Each of the 7 point defects in crystals that contain strontium in the table was calculated with LAK in VASP, and the rows give the resulting gap between filled and empty levels and maximum atomic spin moment. Structural relaxation was not part of these runs. It had been done before, with r2SCAN.

```
crystal     crystal structure                                      defect  gap between filled and empty levels (eV)  max. spin moment of an atom (μB)
SrTiO3                 I4/mcm                                     4.17% N                                     0.000                             0.480
SrHfSb2Te2               P4mm         Hf-on-Sb antisite, cell of 24 atoms                                     0.000                             0.383
Sr3P2O8                  R-3m  Sr vacancy (6-fold site), cell of 51 atoms                                     0.032                             0.128
SrMoO4                 I4_1/a                Sr vacancy, cell of 23 atoms                                     0.729                             0.522
SrMg2N2                  P4mm                   C-doped, cell of 40 atoms                                     1.018                             0.323
SrWO4                  I4_1/a                                     6.25% N                                     1.433                             0.549
SrCl2                fluorite            H interstitial, cell of 25 atoms                                     3.753                             0.369
```

For this set of crystals, knowing the gap between filled and empty levels says little about the maximum atomic spin moment.